This section treats 10 crystals of space group Pmm2. The table gives their bulk modulus, density and Young's modulus, each computed with PET-OMAD-S in UPET 0.3.1.

```
crystal,bulk modulus (GPa),density (g/cm³),Young's modulus (GPa)
In4Sb3P,46,5.5,53
B4SbAs2P,133,5.1,241
GeSn2Pb5,34,7.5,31
Ta2ReMoP4,217,10.9,280
Al4GaInAs4P2,69,4.0,90
Ta2NbMoP4,197,9.3,281
TaNbC2,263,10.9,310
SrCaAsI,21,3.2,9
PtIrW2,327,21.1,408
Cd7Pd,72,9.6,66
```

PtIrW2 shows the highest density in the table (21.1 g/cm³), while SrCaAsI shows the lowest (3.2 g/cm³). On the whole, the bulk modulus grows with the density, although the trend admits exceptions. Compare GeSn2Pb5 with B4SbAs2P. The density of GeSn2Pb5 is higher (7.5 g/cm³ against 5.1 g/cm³), while its bulk modulus is lower (34 GPa against 133 GPa). For the 3 crystals that contain arsenic, the density averages 4.1 g/cm³. The remaining crystals average 10.7 g/cm³. Calculations of this kind do not show whether all of these crystals can be made. Some of them exist only on paper.